## Nitrogen-doped crystals: calculated maximum gap near the Fermi level, change in volume per atom and distance to the site's neighbours

The table lists the maximum gap near the Fermi level, change in volume per atom and distance to the site's neighbours of 11 nitrogen-doped crystals, as calculated with r2SCAN+rVV10 in the unnamed plane-wave code.

| crystal | crystal structure | defect | max. gap near the Fermi level (eV) | change in volume (%) | mean distance to neighbours (Å) |
|---|---|---|---|---|---|
| HfS2 | CdI2 type | N-doped, cell of 27 atoms | 1.4 | −2.723 | 2.042 |
| Al2AsP | P3m1 | N-doped, cell of 48 atoms | 1.0 | −2.557 | 2.046 |
| ScZrAgSe4 | Imma | N-doped, cell of 56 atoms | 0.5 | −1.984 | 2.130 |
| Mg2VO3 | Immm | N-doped, cell of 36 atoms | 2.0 | 0.021 | 2.080 |
| NiIClO8 | R3 | N-doped, cell of 33 atoms | 1.2 | 0.331 | 1.493 |
| MoO3 | P2_1/m | N-doped, cell of 32 atoms | 1.5 | 0.361 | 1.990 |
| BaSr2MgGe2O8 | P-3m1 | N-doped, cell of 28 atoms | 3.4 | 0.577 | 1.791 |
| ZrO2 | I4_1/amd | N-doped, cell of 30 atoms | 2.2 | 0.607 | 2.167 |
| CaCO3 | R-3c | N-doped, cell of 40 atoms | 3.4 | 0.610 | 1.309 |
| LuScAl2O6 | P-3m1 | N-doped, cell of 30 atoms | 3.9 | 0.739 | 1.866 |
| RbCOF3 | P2_1/c | N-doped, cell of 24 atoms | 3.7 | 1.129 | 1.303 |

Of all entries, N-doped LuScAl2O6 has the largest maximum gap near the Fermi level, at 3.9 eV, while N-doped ScZrAgSe4 has the smallest, at 0.5 eV. Where the change in volume per atom is larger, the maximum gap near the Fermi level is mostly larger too. One exception is given by N-doped ScZrAgSe4, whose change in volume per atom (−1.984 %) is larger than that of N-doped HfS2 (−2.723 %) while its maximum gap near the Fermi level (0.5 eV) is smaller than that of N-doped HfS2 (1.4 eV). The mean maximum gap near the Fermi level is 2.7 eV for the 8 crystals that contain oxygen and 1.0 eV for all others.